# Maximum gap near the Fermi level, maximum shift of a host atom and outward shift of the neighbours for a set of point defects in crystals that contain phosphorus

For 14 point defects in crystals that contain phosphorus, we calculated the maximum gap near the Fermi level, maximum shift of a host atom and outward shift of the neighbours using LDA as implemented in VASP, and the results are collected here.

| crystal | crystal structure | defect | max. gap near the Fermi level (eV) | max. shift of a host atom (Å) | mean outward shift of neighbours (Å) |
|---|---|---|---|---|---|
| Al6As5P | P3m1 | P-on-As antisite (site 4 of 5), cell of 36 atoms | 1.3 | 0.065 | -0.1 |
| GaAlP2 | P-4m2 | Ga vacancy, cell of 31 atoms | 1.1 | 0.197 | -0.2 |
| LiZnP | half-Heusler | Li vacancy, cell of 23 atoms | 1.1 | 0.053 | 0.0 |
| AlGa2AsP2 | P3m1 | Al vacancy, cell of 23 atoms | 1.0 | 0.276 | -0.3 |
| Al4AsP3 | Amm2 | Al vacancy (next to 4 P), −1.2% biaxial strain in the (001) plane, cell of 31 atoms | 0.8 | 0.165 | -0.1 |
| Al2In2As3P | R3m | In vacancy (next to 1 As and 3 P), cell of 31 atoms | 0.8 | 0.253 | -0.2 |
| GaP | wurtzite | Ga-on-P antisite, cell of 36 atoms | 0.7 | 0.091 | 0.1 |
| Al6Sb2As3P | Pmm2 | Al vacancy (site 1 of 6), cell of 23 atoms | 0.7 | 0.272 | -0.1 |
| AlIn6P7 | I-4m2 | In vacancy (site 2 of 3), cell of 27 atoms | 0.7 | 0.320 | -0.3 |
| BP | wurtzite | B-on-P antisite, cell of 36 atoms | 0.5 | 0.141 | -0.1 |
| In2AsP | Pmm2 | P vacancy, +1% biaxial strain in the (100) plane, cell of 31 atoms | 0.4 | 0.289 | -0.2 |
| GaIn2AsP2 | P3m1 | In vacancy (next to 4 P), cell of 23 atoms | 0.3 | 0.325 | -0.3 |
| In3AsP2 | P3m1 | In vacancy (next to 3 As and 1 P), cell of 23 atoms | 0.2 | 0.380 | -0.4 |
| AlGa2P3 | P3m1 | P-on-Ga antisite (site 2 of 2), cell of 24 atoms | 0.2 | 0.133 | 0.0 |

The outward shift of the neighbours and the maximum shift of a host atom broadly move in opposite directions: where the outward shift of the neighbours is larger, the maximum shift of a host atom is mostly smaller. The trend does not hold for the Al vacancy in Al6Sb2As3P and the Ga vacancy in GaAlP2. Although the Al vacancy in Al6Sb2As3P has the larger outward shift of the neighbours (-0.1 Å versus -0.2 Å), its maximum shift of a host atom of 0.272 Å is larger than the 0.197 Å of the Ga vacancy in GaAlP2.

The P-on-Ga antisite in AlGa2P3 and the P-on-As antisite in Al6As5P do not follow the tendency either, since the P-on-Ga antisite in AlGa2P3 has the larger outward shift of the neighbours (0.0 Å vs. -0.1 Å) while its maximum shift of a host atom is larger than that of the P-on-As antisite in Al6As5P (0.133 Å vs. 0.065 Å). The mean maximum shift of a host atom comes to 0.313 Å across the 5 crystals that contain indium, and to 0.155 Å across the others. Among these crystals, the In vacancy in In3AsP2 has the largest maximum shift of a host atom (0.380 Å) and the Li vacancy in LiZnP the smallest (0.053 Å).